**Results for crystals of space group P-1 (volume per atom and band gap on the k-point mesh)**

I calculated the volume per atom and band gap on the k-point mesh of 16 crystals of space group P-1 with PBE+U, using VASP 6.6.1, and the values are collected in the table below. Gaps under 0.1 eV are given as zero. Keep in mind that the mean atomic mass is not a computed result. It is fixed by the composition.

```
crystal     volume per atom (Å³)  mean atomic mass (u)  gap on the k-point mesh (eV)
Li3V2FeO6                    9.4                  22.9                           1.6
Fe2CoBO5                    11.3                  29.0                           1.7
TiInFeO5                    11.6                  37.3                           2.1
Na2CoMo2O8                  12.4                  32.7                           2.6
V2PbP4O14                   13.1                  31.3                           2.1
CaV3CoO10                   13.1                  27.5                           1.4
La3CrReO9                   14.2                  57.1                           0.9
NaVGe3O8                    14.9                  32.3                           1.7
K3Mn2CoF9                   15.4                  30.5                           3.4
VCu3I6O18                   15.7                  46.1                           0.6
Tl2CoAuF6                   17.3                  77.9                           0.6
KVTl2F6                     18.6                  61.3                           2.5
K4Mn3O6                     19.1                  32.1                           0.2
Rb2VInF6                    19.2                  45.1                           2.5
Cs2K2Mn3O5                  19.5                  49.1                           1.4
TlCo2O3                     20.6                  61.7                           0.0
```

TlCo2O3 comes out on top in volume per atom at 20.6 Å³, while Li3V2FeO6 sits at the bottom with 9.4 Å³. Where the mean atomic mass is higher, the volume per atom is mostly larger as well.

I'd point out La3CrReO9 and K4Mn3O6 as a counterexample. La3CrReO9 has a mean atomic mass of 57.1 u and K4Mn3O6 one of 32.1 u, while their volumes per atom are 14.2 Å³ and 19.1 Å³, so the volume per atom of La3CrReO9 is smaller. Na2CoMo2O8 and K4Mn3O6 have nearly the same mean atomic mass (32.7 u and 32.1 u), but their volumes per atom differ clearly: 12.4 Å³ and 19.1 Å³. The 3 crystals that contain iron have a mean volume per atom of 10.8 Å³. For the others it is 16.4 Å³.